# Maximum gap near the Fermi level and distance to the site's neighbours of phosphorus-doped crystals

The table lists maximum gap near the Fermi level and distance to the site's neighbours for 13 phosphorus-doped crystals, all calculated at the PBEsol level with the unnamed code.

```
crystal       crystal structure                                                              defect  max. gap near the Fermi level (eV)  mean distance to neighbours (Å)
Cu6Hg3As4S12                 R3                                           P-doped, cell of 25 atoms                                0.29                           2.2969
Ga2Ag2TeS3                   C2                                           P-doped, cell of 32 atoms                                0.54                           2.3561
Mg3BN3                 P6_3/mmc                                           P-doped, cell of 56 atoms                                0.56                           2.3218
ZrTiO4                   Pmc2_1                                           P-doped, cell of 24 atoms                                0.81                           2.6667
TiO2                       Pbcn                                           P-doped, cell of 24 atoms                                0.93                           2.2123
Zn3HgS4                   P-4m2  P-doped, +1.2% biaxial strain in the (001) plane, cell of 32 atoms                                0.97                           2.3110
Sr2TiGeO6                 Fm-3m                                           P-doped, cell of 40 atoms                                1.40                           2.1824
BaLa2PdO5                P4/mbm                                           P-doped, cell of 36 atoms                                1.42                           2.1638
ScGa5N6                      R3                                           P-doped, cell of 24 atoms                                1.64                           2.2542
ZrZnN2                     P3m1                                           P-doped, cell of 36 atoms                                1.74                           2.4598
HfO2                       Pbca                                           P-doped, cell of 48 atoms                                2.12                           2.4587
AlHO2                      Pa-3                                           P-doped, cell of 32 atoms                                2.25                           1.7293
BaAl2O4                  P6_322                                           P-doped, cell of 42 atoms                                2.74                           2.2980
```

Between P-doped AlHO2 (1.7293 Å) and P-doped ZrTiO4 (2.6667 Å) lies the whole spread of distance to the site's neighbours in this table. No clear relation between distance to the site's neighbours and maximum gap near the Fermi level shows up in this table. Similar distance to the site's neighbours, different maximum gap near the Fermi level: P-doped Cu6Hg3As4S12 has 2.2969 Å and 0.29 eV, P-doped BaAl2O4 has 2.2980 Å and 2.74 eV.